## Calculated substitution energy and maximum gap near the Fermi level for point defects in crystals that contain zinc

For each of 9 point defects in crystals that contain zinc, the following table gives the substitution energy and maximum gap near the Fermi level as calculated with r2SCAN in VASP.

```
crystal     crystal structure                      defect  substitution energy (eV)  max. gap near the Fermi level (eV)
ZnAg2GeSe4                I-4  Ga-doped, cell of 40 atoms                      -0.5                               0.691
ZnCu2SiTe4              I-42m  Au-doped, cell of 32 atoms                       0.9                               0.414
Mg2Zn3CdO6                 Cm   Y-doped, cell of 36 atoms                      -0.9                               1.545
Mg3ZnO4                  P2/m  Cu-doped, cell of 32 atoms                       2.0                               1.783
ZnAlGaSe4                 I-4  Cd-doped, cell of 35 atoms                       1.5                               2.443
Zn2GaAgSe4              I-42m  Cl-doped, cell of 32 atoms                       1.0                               1.002
Zn6SeS5                  P3m1  Br-doped, cell of 48 atoms                       2.3                               2.040
Mg7ZnS8                  Cmmm  Bi-doped, cell of 48 atoms                       4.9                               2.360
ZnAg2GeTe4                I-4  Ga-doped, cell of 32 atoms                      -0.6                               0.464
```

At the upper end of the range of substitution energy lies Bi-doped Mg7ZnS8 with 4.9 eV, and at the lower end Y-doped Mg2Zn3CdO6 with -0.9 eV. In most cases, a higher substitution energy goes together with a larger maximum gap near the Fermi level. One deviation concerns Au-doped ZnCu2SiTe4 and Y-doped Mg2Zn3CdO6, where the substitution energy is higher for Au-doped ZnCu2SiTe4 (0.9 eV, compared with -0.9 eV for Y-doped Mg2Zn3CdO6) but the maximum gap near the Fermi level of Au-doped ZnCu2SiTe4 (0.414 eV) is smaller than that of Y-doped Mg2Zn3CdO6 (1.545 eV).

All defects are treated as neutral. Their energies are given for atoms exchanged with the pure elements.